CP2K 2026.2 calculations at the PBE level gave the work function and density of states near the Fermi level of the 11 films that contain aluminium listed here. Crystal structures come from a prior relaxation with LDA.

```
crystal,crystal structure,film,work function (eV),DOS within 0.2 eV of the Fermi level (states/eV per atom)
MgAl2InSi2(100),Pmn2_1,6.0 Å,4.11,0.2
LaAlGe(110),I4_1md,4.5 Å,3.37,0.3
NbAlN2(11-20),R-3m,7.2 Å,3.68,0.3
TiNb2Al9(100),C2/m,20.4 Å,4.37,0.4
Al8Co3(100),C2/m,8.0 Å,3.98,0.4
HfAl3(100),I4/mmm,7.9 Å,4.33,0.5
AlNi3Ge2(100),–,"8 Å, Al at the surface",4.24,0.5
Al3Co(111),Cu3Au type,6.5 Å,4.35,0.6
AlNi2Bi(100),Pmn2_1,3.9 Å,4.08,0.7
AlIr(110),CsCl type,4.2 Å,5.11,0.8
Al2Fe4Ni3(10-10),–,"10 Å, Al at the surface",4.41,0.9
```

Al2Fe4Ni3(10-10) has the highest density of states near the Fermi level in the table (0.9 states/eV per atom), and MgAl2InSi2(100) has the lowest (0.2 states/eV per atom). Crystals with a higher density of states near the Fermi level mostly have a larger work function. One exception: AlNi2Bi(100) has a higher density of states near the Fermi level than TiNb2Al9(100) (0.7 states/eV per atom against 0.4 states/eV per atom), while its work function is smaller (4.08 eV against 4.37 eV). Mean density of states near the Fermi level: 0.7 states/eV per atom for the 3 crystals that contain nickel, 0.4 states/eV per atom for the rest.